Crystals of two elements: calculated mean nearest-neighbour distance, density and band gap

For this exercise we took 9 crystals of two elements and calculated their mean nearest-neighbour distance, density and band gap with revPBE+D3(BJ), using CP2K 2026.2. The results are in the table.

```
crystal             mean nearest-neighbour distance (Å)  density (g/cm³)  band gap (eV)
BN (rock salt)                                    1.734            3.952           1.38
BN (WC type)                                      1.795            3.591           0.00
Ge3N4 (P6_3/m)                                    1.841            5.208           2.15
Ge11Sn5 (P3m1)                                    2.523            5.483           0.00
In2Se3 (P3m1)                                     2.590            5.292           0.00
InSb (wurtzite)                                   2.826            5.644           0.00
Ag3Au (Cu3Au type)                                2.855           13.138           0.00
AuHg3 (Cu3Au type)                                3.086           15.962           0.00
RbI (rock salt)                                   3.699            3.485           4.10
```

Next we compared the density with the band gap. Crystals with a higher density mostly had a smaller band gap, though not in every case. The trend did not hold for every pair. Ge3N4 had the higher density (5.208 g/cm³ against 3.591 g/cm³), yet its band gap (2.15 eV) was larger than that of BN (WC type) (0.00 eV). Of all the crystals, AuHg3 had the highest density (15.962 g/cm³), while RbI had the lowest (3.485 g/cm³).